## A table of maximum gap near the Fermi level and substitution energy for point defects in crystals that contain aluminium

Here we look at 6 point defects in crystals that contain aluminium. For each of them the table gives the maximum gap near the Fermi level and substitution energy, calculated with r2SCAN in the unnamed plane-wave code.

| crystal | crystal structure | defect | max. gap near the Fermi level (eV) | substitution energy (eV) |
|---|---|---|---|---|
| AlSb | zinc blende | Pb-doped, cell of 54 atoms | 0.4 | 1.380 |
| AlAs | zinc blende | Fe-doped, cell of 54 atoms | 0.7 | 2.042 |
| AlCuS2 | I-42d | Pb-doped, cell of 32 atoms | 1.7 | 3.260 |
| AlN | zinc blende | Zn-doped, cell of 54 atoms | 3.5 | 4.787 |
| Al2O3 | C2/m | Ge-doped, cell of 60 atoms | 3.2 | 6.281 |
| LaAlO3 | R-3c | Ta-doped, cell of 40 atoms | 3.4 | 7.428 |

There is a tendency in the table for the substitution energy to be higher where the maximum gap near the Fermi level is larger. An exception is Zn-doped AlN. Its maximum gap near the Fermi level (3.5 eV) is larger than that of Ge-doped Al2O3 (3.2 eV), while its substitution energy (4.787 eV) is lower than that of Ge-doped Al2O3 (6.281 eV).